Net spin moments per atom computed for a set of crystals that contain antimony

The table lists the net spin moments per atom of 6 crystals that contain antimony, calculated with LDA in SIESTA. The structures were not relaxed with the method used here but with r2SCAN. The mean atomic mass is not a result of the calculations but follows from the formula.

| crystal | structure | net moment per atom (μB) | mean atomic mass (u) |
|---|---|---|---|
| TiSbO3 | R3m | 0.2 | 43.52 |
| Mn3Fe3SbP2 | P-6 | 1.4 | 57.34 |
| CaFeSbF | P4/nmm | 0.6 | 59.17 |
| Ni7Sb | Fm-3m | 0.2 | 66.58 |
| Mn3Fe3Sb2P | P-6 | 1.5 | 67.43 |
| MnFeSb | P-62m | 1.6 | 77.51 |

For the 3 crystals that contain manganese, the mean net spin moment per atom is 1.5 μB, against 0.3 μB for the rest. A larger net spin moment per atom mostly goes with a higher mean atomic mass in this table. Mn3Fe3SbP2 and Ni7Sb are one exception to this tendency: Mn3Fe3SbP2 has the larger net spin moment per atom (1.4 μB against 0.2 μB), yet its mean atomic mass is lower (57.34 u against 66.58 u).